**Crystals of the ReO3 type compared by density and mean nearest-neighbour distance**

The values of density and mean nearest-neighbour distance in this table are calculated, not measured. They come from PBEsol runs in VASP for 11 crystals of the ReO3 type. The column of mean atomic mass comes from the formula, not from the calculations.

```
crystal  density (g/cm³)  mean nearest-neighbour distance (Å)  mean atomic mass (u)
BiF3                 4.8                                 2.26                  66.5
WS3                  4.7                                 2.32                  70.0
InF3                 4.0                                 2.07                  43.0
GaF3                 3.9                                 1.89                  31.7
BiCl3                3.4                                 2.68                  78.8
YBr3                 3.3                                 2.75                  82.2
AlF3                 3.0                                 1.80                  21.0
YCl3                 2.3                                 2.61                  48.8
AlCl3                2.2                                 2.32                  33.3
BH3                  1.0                                 1.40                   3.5
Li3N                 1.0                                 1.93                   8.7
```

YBr3 has the largest mean nearest-neighbour distance in the table, at 2.75 Å. BH3 has the smallest, at 1.40 Å. The mean nearest-neighbour distance and the mean atomic mass tend to rise together. Some crystals do not follow this. Compare YCl3 with WS3. The mean nearest-neighbour distance of YCl3 is larger, at 2.61 Å versus 2.32 Å. Its mean atomic mass, at 48.8 u versus 70.0 u, is lower all the same. AlF3 1.80 Å, GaF3 1.89 Å, InF3 2.07 Å: one element is replaced by the one below it in the same group. The mean nearest-neighbour distance goes up every time.